Results for films that contain oxygen: ionisation energy, mean nearest-neighbour distance and electron affinity

For 11 films that contain oxygen, the ionisation energy, mean nearest-neighbour distance and electron affinity were computed at the r2SCAN level with the unnamed code. The table gives the results.

```json
[
  {"crystal": "CsRbO2(100)", "crystal structure": "Imm2", "film": "10.5 Å", "ionisation energy (eV)": 2.06, "mean nearest-neighbour distance (Å)": 2.1631, "electron affinity (eV)": 0.66},
  {"crystal": "Ba2YNbO6(110)", "crystal structure": "Fm-3m", "film": "6.0 Å", "ionisation energy (eV)": 5.19, "mean nearest-neighbour distance (Å)": 2.1108, "electron affinity (eV)": 2.43},
  {"crystal": "Ca2PtO4(100)", "crystal structure": "Pbam", "film": "5.7 Å", "ionisation energy (eV)": 4.09, "mean nearest-neighbour distance (Å)": 2.0685, "electron affinity (eV)": 3.47},
  {"crystal": "CdSnO3(11-20)", "crystal structure": "R3c", "film": "8.3 Å", "ionisation energy (eV)": 6.74, "mean nearest-neighbour distance (Å)": 2.0523, "electron affinity (eV)": 5.50},
  {"crystal": "HfO2(100)", "crystal structure": "P4_2/nmc", "film": "8.9 Å", "ionisation energy (eV)": 5.29, "mean nearest-neighbour distance (Å)": 2.0501, "electron affinity (eV)": 1.58},
  {"crystal": "ZrO2(010)", "crystal structure": "P2_1/c", "film": "7.9 Å", "ionisation energy (eV)": 3.80, "mean nearest-neighbour distance (Å)": 2.0207, "electron affinity (eV)": 1.26},
  {"crystal": "WO3(11-20)", "crystal structure": "P6/mmm", "film": "8.7 Å", "ionisation energy (eV)": 7.17, "mean nearest-neighbour distance (Å)": 1.9064, "electron affinity (eV)": 6.14},
  {"crystal": "NbGaO4(010)", "crystal structure": "P2/c", "film": "16.7 Å", "ionisation energy (eV)": 7.71, "mean nearest-neighbour distance (Å)": 1.8962, "electron affinity (eV)": 4.36},
  {"crystal": "Nb2Cu3O8(010)", "crystal structure": "P-1", "film": "14.4 Å", "ionisation energy (eV)": 3.41, "mean nearest-neighbour distance (Å)": 1.8700, "electron affinity (eV)": 3.33},
  {"crystal": "MgWO4(010)", "crystal structure": "P2/c", "film": "17.3 Å", "ionisation energy (eV)": 7.26, "mean nearest-neighbour distance (Å)": 1.8608, "electron affinity (eV)": 3.36},
  {"crystal": "GeO2(101)", "crystal structure": "rutile", "film": "9.7 Å", "ionisation energy (eV)": 7.67, "mean nearest-neighbour distance (Å)": 1.8038, "electron affinity (eV)": 5.14}
]
```

The table shows a tendency for the electron affinity to rise along with the ionisation energy. Compare NbGaO4(010) and WO3(11-20): the ionisation energy is 7.71 eV for NbGaO4(010) and 7.17 eV for WO3(11-20), while the electron affinity is 4.36 eV and 6.14 eV. Against the tendency, the electron affinity of NbGaO4(010) is smaller.